We calculate the effective hole mass, effective electron mass and band gap of 10 crystals of four elements with PBE, using CP2K 2026.2, and collect the results in the table below.

| crystal | hole mass (mₑ) | electron mass (mₑ) | band gap (eV) |
|---|---|---|---|
| Li2NbOF5 (P3_1) | 3.26 | 8.927 | 4.1 |
| Zr2HfSnO8 (P-1) | 1.92 | 0.531 | 2.3 |
| K6TaNbSe8 (R3) | 1.19 | 1.146 | 1.8 |
| Cs2SrPbF6 (Fm-3m) | 1.16 | 0.981 | 4.9 |
| ZrSn2Pb3O9 (Amm2) | 1.13 | 0.445 | 1.9 |
| NbGaPb2O6 (Amm2) | 0.57 | 2.230 | 2.3 |
| Sc2GeSe3S (Imm2) | 0.51 | 0.447 | 0.5 |
| Al5AsP3N (Cm) | 0.40 | 0.195 | 0.3 |
| MgZnSi2P4 (P2_1) | 0.39 | 0.292 | 1.6 |
| ZnGeAsP (I2_12_12_1) | 0.09 | 0.039 | 0.5 |

You can see a tendency for the effective electron mass to be larger where the band gap is larger. The tendency breaks for Zr2HfSnO8 and K6TaNbSe8. With 2.3 eV against 1.8 eV, the band gap of Zr2HfSnO8 is larger, yet its effective electron mass (0.531 mₑ) is smaller than that of K6TaNbSe8 (1.146 mₑ).